Results for crystals that contain nickel: Fermi velocity and density of states near the Fermi level

Using Elk at the WC level, we obtain the Fermi velocity and density of states near the Fermi level of 9 crystals that contain nickel, listed in the table. The crystal structures stem from an earlier relaxation with PBE. We take the mean atomic mass directly from the formula, not from the calculations.

```
crystal              mean atomic mass (u)  mean Fermi velocity (×10⁵ m/s)  DOS within 0.2 eV of the Fermi level (states/eV per atom)
V2Ni (antifluorite)                  53.5                             2.3                                                      1.925
Ni3Cu (Pmmm)                         59.9                             1.9                                                      1.457
NiRu (P4/mmm)                        79.9                             3.6                                                      1.419
CoNiTe2 (P-3m1)                      93.2                             3.3                                                      0.791
NiC (rock salt)                      35.4                             5.0                                                      0.672
NiRuGe2 (P4/mmm)                     76.3                             3.9                                                      0.563
Al2NiRh (P4/mmm)                     53.9                             4.5                                                      0.440
AlNi (CsCl type)                     42.8                             7.2                                                      0.425
NiSi2 (fluorite)                     38.3                             6.9                                                      0.304
```

In most cases a higher Fermi velocity comes with a lower density of states near the Fermi level. A comparison of V2Ni and Ni3Cu runs against this tendency. V2Ni has the higher Fermi velocity of the two (2.3 ×10⁵ m/s against 1.9 ×10⁵ m/s), while its density of states near the Fermi level (1.925 states/eV per atom) is higher than that of Ni3Cu (1.457 states/eV per atom).